Band gap, ionisation energy and electron affinity of films that contain arsenic

For 6 films that contain arsenic, we calculated the band gap, ionisation energy and electron affinity with PBE0 as implemented in the unnamed plane-wave code. The calculations used structures that had previously been relaxed with PBE.

```
crystal,crystal structure,film,band gap (eV),ionisation energy (eV),electron affinity (eV)
Ga5As2P3(11-20),R3m,4.0 Å,3.15,6.25,3.103
Ga2InAs2P(11-20),P3m1,8.2 Å,2.49,5.82,3.327
Al2Ga3SbAs4(010),Imm2,8.3 Å,2.13,5.58,3.453
Ga4SbAsP2(11-20),R3m,10.2 Å,1.90,5.54,3.640
Al2Ga2SbAs3(11-20),R3m,10.4 Å,1.84,5.62,3.779
InAs(110),zinc blende,13.1 Å,1.62,5.56,3.948
```

The electron affinity is largest for InAs(110) and smallest for Ga5As2P3(11-20). Ranking the crystals by electron affinity gives the opposite sequence to ranking them by band gap, without exception. A mean electron affinity of 3.357 eV is found for the 3 crystals that contain phosphorus, while the other crystals average 3.727 eV.